Below, band gap, ionisation energy and electron affinity for 13 single layers. All of it was calculated in CP2K at the optB88-vdW level.

| crystal | band gap (eV) | ionisation energy (eV) | electron affinity (eV) |
|---|---|---|---|
| MoTe2 | 0.954 | 4.35 | 3.39 |
| Bi5SbTe9 | 0.893 | 5.52 | 4.63 |
| InTe | 1.379 | 5.61 | 4.23 |
| Zr2HfTiSe8 | 0.187 | 5.66 | 5.47 |
| PtSe2 | 1.307 | 5.83 | 4.52 |
| ZrHfSnSe6 | 0.409 | 6.03 | 5.62 |
| MoS2 | 1.611 | 6.13 | 4.52 |
| CdSnAs2S6 | 1.136 | 6.16 | 5.02 |
| HfTiS4 | 0.498 | 6.45 | 5.96 |
| ZrS2 | 1.192 | 6.77 | 5.58 |
| ZrHfSnS6 | 1.048 | 6.81 | 5.76 |
| MoO2 | 0.909 | 7.18 | 6.28 |
| Nb2O5 | 2.725 | 9.62 | 6.90 |

As the ionisation energy goes up, the electron affinity mostly goes up with it. The trend fails for MoS2 and Zr2HfTiSe8. MoS2 leads in ionisation energy, 6.13 eV to 5.66 eV, and yet its electron affinity of 4.52 eV is smaller than the 5.47 eV of Zr2HfTiSe8. The mean ionisation energy is 5.16 eV for the 3 crystals that contain tellurium and 6.66 eV for all the others.